Calculated ionisation energy, minimum direct gap and electron affinity for films with (001) faces

We ran HSE06 calculations in VASP for 17 films with (001) faces. The table shows the resulting ionisation energy, minimum direct gap and electron affinity. The geometries come from an earlier relaxation with PBE.

| crystal | crystal structure | film | ionisation energy (eV) | minimum direct gap (eV) | electron affinity (eV) |
|---|---|---|---|---|---|
| Ru2Sb2TeS(001) | P2_1 | 12.0 Å | 4.2 | 0.20 | 4.065 |
| Ru2SiGe(001) | P2_1 | 9.7 Å | 4.9 | 0.56 | 4.508 |
| OsS2(001) | Pa-3 | 11.3 Å | 5.5 | 1.16 | 4.380 |
| PbTe(001) | rock salt | 9.8 Å | 4.9 | 1.32 | 3.617 |
| Si2SnO6(001) | – | 8 Å, Sn at the surface | 5.8 | 1.62 | 4.167 |
| Zr3Ti3Se4O8(001) | – | 8 Å, Se at the surface | 6.7 | 1.93 | 4.802 |
| Si2Sn3O10(001) | – | 8 Å, Si at the surface | 9.0 | 2.06 | 7.092 |
| Si(001) | diamond | 6.8 Å, H-capped | 5.8 | 2.44 | 3.341 |
| GaN(001) | rock salt | 10.7 Å | 5.3 | 2.69 | 4.411 |
| Ba2TiO4(001) | I4/mmm | 13.5 Å | 4.1 | 3.27 | 0.979 |
| GeO2(001) | P4_12_12 | 9.1 Å | 9.3 | 3.75 | 5.589 |
| MgO(001) | rock salt | 4.3 Å | 6.4 | 4.68 | 1.683 |
| SiO2(001) | P4_12_12 | 12.4 Å | 9.3 | 5.43 | 3.940 |
| AlPO4(001) | P2_1 | 9.0 Å | 9.1 | 5.52 | 3.629 |
| PbF2(001) | Pnma | 11.5 Å | 7.5 | 5.84 | 1.798 |
| KF(001) | – | 8 Å, K at the surface | 7.5 | 6.65 | 0.861 |
| LiCl(001) | rock salt | 7.7 Å | 8.0 | 7.04 | 1.072 |

In this table, minimum direct gap and ionisation energy tend to rise together. Ba2TiO4(001) breaks the pattern when set beside OsS2(001). Its minimum direct gap is larger (3.27 eV against 1.16 eV). Its ionisation energy, however, is lower (4.1 eV against 5.5 eV). The minimum direct gap ranges from 0.20 eV for Ru2Sb2TeS(001) to 7.04 eV for LiCl(001).